## Crystals of four elements compared by mean nearest-neighbour distance and density

Using MACE, the mean nearest-neighbour distance and density of 11 crystals of four elements were calculated with MACE-MPA-0. The results are set out in the table below. Unlike the other columns, the mean atomic mass was not calculated but taken from the formula.

| crystal | mean nearest-neighbour distance (Å) | density (g/cm³) | mean atomic mass (u) |
|---|---|---|---|
| Ni3RuSiGe (Pmn2_1) | 2.3506 | 8.692 | 62.98 |
| La2MnFeSn2 (P-4m2) | 2.9150 | 6.752 | 104.34 |
| Ba2LaNbO6 (P4/mmm) | 2.3019 | 5.833 | 60.25 |
| K2Na2Cl2O (I4/mmm) | 2.4573 | 1.859 | 30.15 |
| HfSi3Ge2N8 (C2) | 1.7818 | 5.501 | 37.15 |
| CsYTi2O6 (P4/mmm) | 2.1187 | 5.518 | 41.35 |
| BaTaPO2 (P4/mmm) | 2.3591 | 7.184 | 76.25 |
| HfTiNb2O8 (Pmmm) | 2.0352 | 6.191 | 45.01 |
| InAgTeSe (I2_12_12_1) | 2.7130 | 5.562 | 107.32 |
| HfSiGe2O8 (C222) | 1.8708 | 6.002 | 39.99 |
| GaTlAsP (P3m1) | 2.5247 | 6.119 | 95.00 |

The mean nearest-neighbour distance ranges from 1.7818 Å for HfSi3Ge2N8 to 2.9150 Å for La2MnFeSn2. On the whole, the mean atomic mass is higher where the mean nearest-neighbour distance is larger, though the tendency is not without exceptions. An exception is K2Na2Cl2O: its mean nearest-neighbour distance is larger than that of HfTiNb2O8 (2.4573 Å against 2.0352 Å), yet its mean atomic mass is lower (30.15 u against 45.01 u).